Table of volume per atom and density for crystals that contain zirconium

This table contains calculated values of the volume per atom and density for 8 crystals that contain zirconium. The calculations were made with LDA in CP2K. Unlike the other values, the mean atomic mass is obtained from the formula alone.

```
crystal	structure	volume per atom (Å³)	mean atomic mass (u)	density (g/cm³)
Zr3TiN4O2	Amm2	16.3	40.96	4.181
Zr2PbO3	P-6m2	13.9	72.94	8.713
ZrTi3N4O2	Amm2	14.5	32.29	3.701
ZrSn3Se8	R-3m	25.3	89.93	5.896
ZrTiO4	P2/c	12.4	33.85	4.517
ZrNiSn	half-Heusler	18.1	89.54	8.236
ZrTeSe	P-6m2	26.4	99.27	6.254
Zr2CdHgS6	R32	21.5	68.78	5.314
```

The volume per atom ranges from 12.4 Å³ for ZrTiO4 to 26.4 Å³ for ZrTeSe. The mean atomic mass mostly increases along with the volume per atom. Zr3TiN4O2 does not follow this tendency. Compared with Zr2PbO3, it has the larger volume per atom (16.3 Å³ against 13.9 Å³), but the lower mean atomic mass (40.96 u against 72.94 u). The mean volume per atom is 14.3 Å³ for the 4 crystals that contain oxygen and 22.8 Å³ for all others in the table.